**The volume per atom and density of crystals of space group Cm**

In this section we turn to 13 crystals of space group Cm, whose volume per atom and density were calculated with PBE using VASP and are set out in the table below. The mean atomic mass is listed alongside the calculated values, although it follows simply from the composition given by the formula.

```
crystal       volume per atom (Å³)  density (g/cm³)  mean atomic mass (u)
Ta7WSi2C6                    12.77            12.83                    99
Bi2SeC                       23.27             9.08                   127
ZrTi2Nb2N5                   10.63             6.92                    44
Lu4S3O3                      20.55             6.82                    84
Sr2Pb2Bi3Cl3                 34.98             6.28                   132
MgCd5O6                      16.20             5.83                    57
Cd3TeSeS                     30.47             5.23                    96
TiAlIn4As5P                  27.26             4.77                    78
La4S5O                       25.76             4.72                    73
BaSr3I4O2                    34.32             4.55                    94
YAlN2                        14.42             4.14                    36
Mg3ZnSeS3                    23.22             2.80                    39
Si11Ge                       20.67             2.55                    32
```

The highest density in the table belongs to Ta7WSi2C6 and the lowest to Si11Ge, the two values being 12.83 g/cm³ and 2.55 g/cm³. A tendency can be seen between the two properties, in that a higher density usually comes with a higher mean atomic mass. The tendency does not hold everywhere. Compared with BaSr3I4O2, ZrTi2Nb2N5 has the higher density (6.92 g/cm³ against 4.55 g/cm³) but a mean atomic mass that is lower, 44 u against 94 u. The comparison between BaSr3I4O2 and ZrTi2Nb2N5 shows that heavier atoms do not by themselves mean a higher density. Each atom in BaSr3I4O2 occupies 34.32 Å³, in ZrTi2Nb2N5 only 10.63 Å³, and since density is mean atomic mass divided by volume per atom, this larger volume makes BaSr3I4O2 the less dense of the two.